Calculated change in volume per atom and distance to the site's neighbours of point defects in crystals that contain palladium

For 14 point defects in crystals that contain palladium, the change in volume per atom and distance to the site's neighbours given below were calculated with EAM using LAMMPS.

| crystal | crystal structure | defect | change in volume (%) | mean distance to neighbours (Å) |
|---|---|---|---|---|
| Pd | fcc | 6.25% Ta | 1.79 | 2.7679 |
| Fe3Ni5PdPt3 | Pmmm | 10% Cu | 0.46 | 2.5509 |
| Fe3Ni4Pd3Pt2 | P2/m | 25% Cu | 0.41 | 2.6129 |
| Co5Pd | P-6m2 | 5% Fe | 0.06 | 2.5752 |
| AuPd | P4/nmm | Cu-doped, cell of 32 atoms | -0.48 | 2.7782 |
| FePd3 | Cu3Au type | Cu-doped, cell of 32 atoms | -0.49 | 2.6855 |
| Cu3Pd | Cu3Au type | Pt-doped, cell of 32 atoms | -0.74 | 2.5945 |
| Pd2Pt3 | C2/m | Ni-doped, cell of 30 atoms | -0.80 | 2.7104 |
| FePd | R-3m | 6.25% Ni | -0.81 | 2.6214 |
| Co2Pd | I4/mmm | 11.1% Ni | -1.11 | 2.6114 |
| Co4Pd3 | C2/m | 11.1% Cu | -1.12 | 2.6382 |
| Ni5Pd3 | Pm | 8.33% Co | -1.14 | 2.6219 |
| Ni5Pd2Pt | P4/mmm | 12.5% Fe | -1.16 | 2.5406 |
| PdPt4 | C2/m | 8.33% Ni, +0.5% biaxial strain in the (001) plane | -1.53 | 2.7189 |

Across the table, the change in volume per atom and the distance to the site's neighbours vary without a recognizable connection. Of all entries, the largest distance to the site's neighbours belongs to Cu-doped AuPd (2.7782 Å) and the smallest distance to the site's neighbours to Ni5Pd2Pt with 12.5% Fe (2.5406 Å).